This table covers 9 films with (110) faces. Listed are surface energy, mean nearest-neighbour distance and density of states near the Fermi level, calculated at the r2SCAN level with the unnamed plane-wave code.

```
crystal       crystal structure    film  surface energy (J/m²)  mean nearest-neighbour distance (Å)  DOS within 0.2 eV of the Fermi level (states/eV per atom)
WMoN2(110)                 Pmm2   9.1 Å                   1.82                               2.0945                                                      0.627
ZrTiN2(110)              P4/mmm   8.8 Å                   1.45                               2.1086                                                      0.422
Al2CuIr(110)               Cmme  10.8 Å                   1.76                               2.5072                                                      0.289
InAs(110)             rock salt  16.0 Å                   0.60                               2.7746                                                      0.533
TiAl(110)                P4/mmm  12.0 Å                   1.78                               2.7878                                                      0.851
MgTi(110)             CsCl type  14.1 Å                   1.39                               2.8392                                                      1.463
Au(110)                     fcc  22.9 Å                   1.13                               2.8745                                                      0.280
Li(110)                     bcc  12.1 Å                   0.48                               2.9458                                                      0.473
MgSc(110)             CsCl type   7.6 Å                   1.18                               3.0641                                                      1.398
```

The table shows a tendency for surface energy to be lower where mean nearest-neighbour distance is larger. TiAl(110) and ZrTiN2(110) do not fit this pattern. Mean nearest-neighbour distance is larger for TiAl(110) (2.7878 Å against 2.1086 Å), while its surface energy is higher (1.78 J/m² against 1.45 J/m²). Surface energy is highest for WMoN2(110) (1.82 J/m²) and lowest for Li(110) (0.48 J/m²).